**Calculated volume per atom, density and band gap of crystals of space group P-1**

This report covers 12 crystals of space group P-1. For each of them I calculated the volume per atom, density and band gap with PBEsol in VASP 6.6.1, and the table gives the values.

```
crystal	volume per atom (Å³)	density (g/cm³)	band gap (eV)
HfPt8Mo	15.341	19.863	0.0
ZrHfTi2O8	11.410	5.984	2.2
Sn3Te2S2	28.359	5.650	0.0
KHg	35.831	5.554	0.0
Al3In2	20.454	5.043	0.0
TiGeTe4O12	15.385	4.934	3.0
Ba3Ge2B6O16	11.888	4.543	4.3
NaSb3H2O9	13.103	4.514	1.7
NaAs3H2O9	11.719	3.720	2.8
Na5H7Se4O18	11.898	2.980	3.3
NaP3H2O9	10.236	2.833	5.5
LiBeBO3	8.463	2.445	6.1
```

Broadly, a crystal with a larger band gap has a lower density in these results. I note an exception in ZrHfTi2O8 compared with Al3In2: its band gap is larger (2.2 eV versus 0.0 eV), while its density is higher (5.984 g/cm³ versus 5.043 g/cm³). The density grows steadily along NaP3H2O9 2.833 g/cm³, NaAs3H2O9 3.720 g/cm³, NaSb3H2O9 4.514 g/cm³, where one element is replaced by the next one down its group.

Some of these crystals exist only on paper, and calculations of this kind cannot show whether each of them can be made.